### Results for crystals that contain sulfur, mean nearest-neighbour distance, band gap and density

The table below lists the mean nearest-neighbour distance, band gap and density of 13 crystals that contain sulfur, all calculated with rev-vdW-DF2 in Quantum ESPRESSO 7.5.

```
crystal	mean nearest-neighbour distance (Å)	band gap (eV)	density (g/cm³)
Mo4Te6SeS (P3m1)	2.6574	0.00	7.30
TaNb3S8 (Imm2)	2.4736	0.00	5.22
ReTeS (P-6m2)	2.5687	0.00	9.05
SnS2 (Ibam)	2.4481	1.75	3.46
ZrHf2S6 (P-3m1)	2.5547	0.79	5.31
BeS (zinc blende)	2.1064	3.11	2.37
WMo2Se2S4 (P3m1)	2.4426	0.57	6.52
PdPtS4 (P2/m)	2.4013	0.00	6.77
PbSnS2 (P4mm)	2.7774	0.45	6.33
In4GeTe6S (P-3m1)	2.9097	0.00	6.23
GeS2 (Ibam)	2.2511	1.57	2.93
MgS (rock salt)	2.6029	2.73	2.65
ZnS (rock salt)	2.5331	0.00	4.98
```

The density and the band gap broadly run against each other here: where the first is higher, the second is usually smaller. The trend breaks for WMo2Se2S4 relative to ZnS, where a higher density (6.52 g/cm³ rather than 4.98 g/cm³) comes with a band gap that is larger, namely 0.57 eV rather than 0.00 eV. Splitting the table, the 3 crystals that contain tellurium come to a mean band gap of 0.00 eV, and the others to 1.10 eV. These results do not show whether each crystal can be made in practice, and some of them exist only on paper.